Calculated defect formation energy, maximum shift of a host atom, gap between filled and empty levels and outward shift of the neighbours for point defects in crystals that contain iron

Each row of the table is one of 6 point defects in crystals that contain iron. The columns hold defect formation energy, maximum shift of a host atom, gap between filled and empty levels and outward shift of the neighbours. These were obtained from calculations with PBEsol in GPAW 26.7.0.

| crystal | crystal structure | defect | defect formation energy (eV) | max. shift of a host atom (Å) | gap between filled and empty levels (eV) | mean outward shift of neighbours (Å) |
|---|---|---|---|---|---|---|
| FeS2 | Pnnm | S vacancy, cell of 23 atoms | 2.38 | 0.20 | 0.00 | 0.0 |
| MnFe3F8 | Cmmm | Mn-on-Fe antisite (site 1 of 2), cell of 24 atoms | −1.08 | 0.05 | 0.04 | 0.0 |
| FePI | Pmn2_1 | Fe-on-P antisite, cell of 24 atoms | 2.70 | 0.08 | 0.32 | 0.1 |
| FePO3 | R3m | Fe vacancy, cell of 39 atoms | 2.37 | 1.04 | 0.00 | 0.1 |
| NbFeSb | half-Heusler | Sb-on-Fe antisite, cell of 24 atoms | 7.98 | 0.23 | 0.00 | 0.2 |
| FeAsCl | Pmn2_1 | As vacancy, cell of 23 atoms | 2.65 | 0.21 | 0.02 | 0.2 |

Sorting by gap between filled and empty levels gives a rough picture of the maximum shift of a host atom. Crystals with a larger gap between filled and empty levels mostly have a smaller maximum shift of a host atom. The tendency does not hold for every pair. For the Fe-on-P antisite in FePI, the gap between filled and empty levels is larger than for the Mn-on-Fe antisite in MnFe3F8 (0.32 eV and 0.04 eV), but the maximum shift of a host atom is larger (0.08 Å and 0.05 Å).

The workflow treats the defects as neutral. The reference for exchanged atoms is the pure elements.